The table below lists the electron affinity, ionisation energy and minimum direct gap of 10 single layers, all of which were calculated with LDA in Quantum ESPRESSO. The geometries were not relaxed as part of these calculations, but had been relaxed beforehand with r2SCAN+rVV10.

\begin{tabular}{lrrr}
\hline
crystal & electron affinity (eV) & ionisation energy (eV) & minimum direct gap (eV) \\
\hline
Ge2Sb2Se5 & 4.959 & 5.5 & 0.7 \\
Ge2Sb2S5 & 5.149 & 5.7 & 0.7 \\
SnSb2Te4 & 4.545 & 5.1 & 0.7 \\
Ge2TeSe & 3.715 & 4.6 & 0.9 \\
WTe2 & 3.897 & 4.9 & 1.1 \\
GeS & 3.697 & 5.3 & 1.6 \\
PbO & 2.568 & 4.9 & 2.4 \\
PbIF & 4.611 & 6.7 & 2.6 \\
BN & 1.535 & 6.1 & 4.6 \\
B2O3 & 2.246 & 7.4 & 5.8 \\
\hline
\end{tabular}

The electron affinity ranges from 1.535 eV for BN, which has the smallest electron affinity, up to 5.149 eV for Ge2Sb2S5, which has the largest electron affinity. The electron affinity and the minimum direct gap appear to be inversely linked, since a larger electron affinity generally comes with a smaller minimum direct gap in this set. An example that breaks the trend is PbIF, whose electron affinity of 4.611 eV is larger than the 3.715 eV of Ge2TeSe, but whose minimum direct gap of 2.6 eV is larger than the 0.9 eV of Ge2TeSe. Taking only the 3 crystals that contain antimony, the mean electron affinity is 4.884 eV, while for the remaining crystals it is 3.181 eV.